The surface energy, density of states near the Fermi level and work function shown here were obtained from PBE calculations in VASP for 8 films with (10-11) faces.

| crystal | crystal structure | film | surface energy (J/m²) | DOS within 0.2 eV of the Fermi level (states/eV per atom) | work function (eV) |
|---|---|---|---|---|---|
| IrRu(10-11) | R-3m | 7.0 Å | 2.658 | 1.12 | 5.118 |
| AgAu(10-11) | R-3m | 10.1 Å | 0.813 | 0.27 | 4.760 |
| Cu3Pd2(10-11) | R-3m | 9.3 Å | 1.516 | 0.75 | 4.707 |
| Ni2Cu3(10-11) | R-3m | 6.5 Å | 1.843 | 0.85 | 4.595 |
| Sn4As3(10-11) | R-3m | 7.2 Å | 0.439 | 0.30 | 4.330 |
| Al4Co(10-11) | R-3m | 4.9 Å | 1.124 | 0.53 | 4.184 |
| Ga3Ge2(10-11) | R-3m | 7.9 Å | 0.345 | 0.41 | 4.130 |
| NaIn2(10-11) | P6/mmm | 8.3 Å | 0.327 | 0.51 | 3.250 |

At the top end, the work function of IrRu(10-11) was 5.118 eV. At the bottom end was NaIn2(10-11), with a work function of 3.250 eV. When the crystals were compared, those with a higher surface energy mostly also had a larger work function. Ni2Cu3(10-11) and AgAu(10-11) went against this. With 1.843 J/m², Ni2Cu3(10-11) had a higher surface energy than AgAu(10-11), which had 0.813 J/m². Even so, the work function of Ni2Cu3(10-11), 4.595 eV, was smaller than that of AgAu(10-11), 4.760 eV.